**Change in volume per atom and distance to the site's neighbours of point defects in crystals that contain arsenic**

The table lists change in volume per atom and distance to the site's neighbours for 15 point defects in crystals that contain arsenic. All values were calculated with PBEsol in the unnamed code.

| crystal | crystal structure | defect | change in volume (%) | mean distance to neighbours (Å) |
|---|---|---|---|---|
| InAs | wurtzite | Mn-doped, cell of 36 atoms | -1.5 | 2.4428 |
| SrNiAgAs2 | I-4m2 | 10% P, +2% biaxial strain in the (001) plane | -0.9 | 2.3792 |
| GaAs | I-4m2 | Fe-doped, +3% biaxial strain in the (001) plane, cell of 32 atoms | -0.7 | 2.3929 |
| ZrPd7As2 | I4/mmm | Pt-doped, cell of 30 atoms | 0.1 | 2.8182 |
| AlIn5As2N4 | Cm | Zn-doped, cell of 36 atoms | 0.3 | 2.3447 |
| Ga6AsP5 | P3m1 | 5% Ge | 0.5 | 2.4047 |
| AlInAsP | Pmm2 | Si-doped, cell of 32 atoms | 0.6 | 2.4913 |
| Cd2AsBr | P3m1 | Sb-doped, cell of 36 atoms | 0.8 | 2.6185 |
| ZnGeAs2 | I-42d | In-doped, cell of 40 atoms | 0.9 | 2.5895 |
| ZnInAsSe | R3m | Ga-doped, cell of 28 atoms | 1.4 | 2.5913 |
| Al2GaIn2As5 | R3m | Pb-doped, cell of 30 atoms | 1.6 | 2.7354 |
| EuCd2As2 | P-3m1 | Ba-doped, cell of 30 atoms | 2.0 | 3.1786 |
| GaIn3As2N2 | P-4m2 | 25% Sn | 3.1 | 2.6986 |
| MnCrAs | P4/nmm | Mg-doped, cell of 24 atoms | 3.1 | 2.6861 |
| In2AsP | P-4m2 | Te-doped, cell of 32 atoms | 3.2 | 2.8829 |

The largest change in volume per atom is that of Te-doped In2AsP, at 3.2 %. The smallest change in volume per atom is that of Mn-doped InAs, at -1.5 %. There is a tendency here. Crystals with a larger change in volume per atom usually have a larger distance to the site's neighbours. Compare In-doped ZnGeAs2 with Pt-doped ZrPd7As2. In-doped ZnGeAs2 has the larger change in volume per atom (0.9 % against 0.1 %), but its distance to the site's neighbours is smaller (2.5895 Å against 2.8182 Å). Zn-doped AlIn5As2N4 and Mn-doped InAs do not follow the trend either. The change in volume per atom of Zn-doped AlIn5As2N4 (0.3 %) is larger than that of Mn-doped InAs (-1.5 %), but the distance to the site's neighbours of Zn-doped AlIn5As2N4 (2.3447 Å) is smaller than the distance to the site's neighbours of Mn-doped InAs (2.4428 Å).